The table below lists formation energy, mean nearest-neighbour distance, Poisson's ratio and elastic constant C13 for 12 crystals that contain sulfur, all calculated with PET-OMat-S+D3(BJ) in UPET 0.3.1.

| crystal | formation energy (eV/atom) | mean nearest-neighbour distance (Å) | Poisson's ratio | C13 (GPa) |
|---|---|---|---|---|
| Hf3SeS5 (P3m1) | −1.64 | 2.55 | 0.2196 | 11.18 |
| AlInS3 (R3c) | −0.89 | 2.42 | 0.3273 | 57.23 |
| ScInB2S6 (R-3) | −0.86 | 1.96 | 0.3119 | 53.27 |
| Al3Ga5S8 (P3m1) | −0.80 | 2.33 | 0.2429 | 10.98 |
| Zn6TeS5 (P31m) | −0.77 | 2.35 | 0.3160 | 40.14 |
| WSeS (P-3m1) | −0.75 | 2.47 | 0.2305 | 15.26 |
| Al8Se5S3 (P3m1) | −0.74 | 2.40 | 0.2464 | 9.65 |
| Zn6Te2Se3S (P3m1) | −0.56 | 2.45 | 0.3184 | 32.45 |
| Cd6SeS5 (P-62m) | −0.56 | 2.71 | 0.4004 | 51.95 |
| In4Se3S (R3m) | −0.51 | 2.63 | 0.2860 | 11.56 |
| Bi2S3 (R-3m) | −0.47 | 2.78 | 0.2726 | 21.25 |
| Hg3TeSeS (P3m1) | −0.12 | 2.66 | 0.3754 | 32.80 |

AlInS3 comes out on top for elastic constant C13 with 57.23 GPa, while Al8Se5S3 sits at the bottom with 9.65 GPa. In most cases a higher Poisson's ratio goes along with a higher elastic constant C13. Hg3TeSeS and ScInB2S6 are a case where it does not hold. Hg3TeSeS has 0.3754 for Poisson's ratio and ScInB2S6 has 0.3119, yet the elastic constant C13 of Hg3TeSeS is lower, at 32.80 GPa against 53.27 GPa. A further case is Al8Se5S3. With 0.2464, it has the higher Poisson's ratio compared with 0.2196 for Hf3SeS5, yet its elastic constant C13 of 9.65 GPa is lower than the 11.18 GPa found for Hf3SeS5.